The table below lists the lattice parameter a and density of states at the Fermi level of 11 crystals of space group P4/mmm that contain oxygen, calculated with PBE in VASP 6.6.1.

| crystal | a (Å) | DOS at the Fermi level (states/eV per atom) |
|---|---|---|
| Ba2MnSnO6 | 5.74 | 0.168 |
| BaCaMn2O6 | 5.48 | 0.195 |
| BaSnSeO2 | 4.36 | 0.230 |
| Sr2NbPbO6 | 4.22 | 0.087 |
| Sr2SnPbO6 | 4.20 | 0.051 |
| BaCaNb2O6 | 4.08 | 0.271 |
| TiAlBi2O6 | 3.90 | 0.308 |
| IrMoO6 | 3.80 | 0.371 |
| CrWO6 | 3.76 | 0.434 |
| WSO6 | 3.75 | 0.656 |
| CrReO6 | 3.72 | 0.321 |

The density of states at the Fermi level ranges from 0.051 states/eV per atom for Sr2SnPbO6 to 0.656 states/eV per atom for WSO6. As a rule, though not without exceptions, a larger lattice parameter a goes together with a lower density of states at the Fermi level in this table. One departure from the trend: BaCaMn2O6 has a larger lattice parameter a than Sr2SnPbO6 (5.48 Å versus 4.20 Å), while its density of states at the Fermi level is higher (0.195 states/eV per atom versus 0.051 states/eV per atom). Although the lattice parameter a is almost identical for IrMoO6 (3.80 Å) and WSO6 (3.75 Å), the density of states at the Fermi level differs markedly: 0.371 states/eV per atom against 0.656 states/eV per atom. A mean density of states at the Fermi level of 0.150 states/eV per atom is found for the 3 crystals that contain tin, compared with 0.330 states/eV per atom for the remainder.

These results say nothing about whether all the crystals can be made, and a number of them are purely hypothetical.